**Calculated electron affinity, minimum direct gap and ionisation energy of films with (11-20) faces**

With LDA in Quantum ESPRESSO 7.5, the electron affinity, minimum direct gap and ionisation energy were calculated for 6 films with (11-20) faces, and the table collects the results. Before these calculations, the structures were relaxed with PBEsol.

| crystal | crystal structure | film | electron affinity (eV) | minimum direct gap (eV) | ionisation energy (eV) |
|---|---|---|---|---|---|
| Al2O3(11-20) | R-3c | 7.2 Å | 4.1 | 3.2 | 7.253 |
| CdZnS2(11-20) | R3m | 7.9 Å | 4.4 | 1.9 | 6.240 |
| Cd2SeS(11-20) | P3m1 | 8.4 Å | 4.6 | 1.6 | 6.160 |
| CdSe(11-20) | wurtzite | 8.6 Å | 4.6 | 1.4 | 6.014 |
| NaYSO(11-20) | P3m1 | 6.4 Å | 2.4 | 2.7 | 4.933 |
| LaYO3(11-20) | P3m1 | 7.6 Å | 1.6 | 3.2 | 4.518 |

The minimum direct gap and the electron affinity tend to move in opposite directions across the table. The tendency does not hold for Al2O3(11-20) and NaYSO(11-20): the minimum direct gap of Al2O3(11-20) is larger (3.2 eV against 2.7 eV), but its electron affinity, 4.1 eV, is larger than that of NaYSO(11-20), 2.4 eV.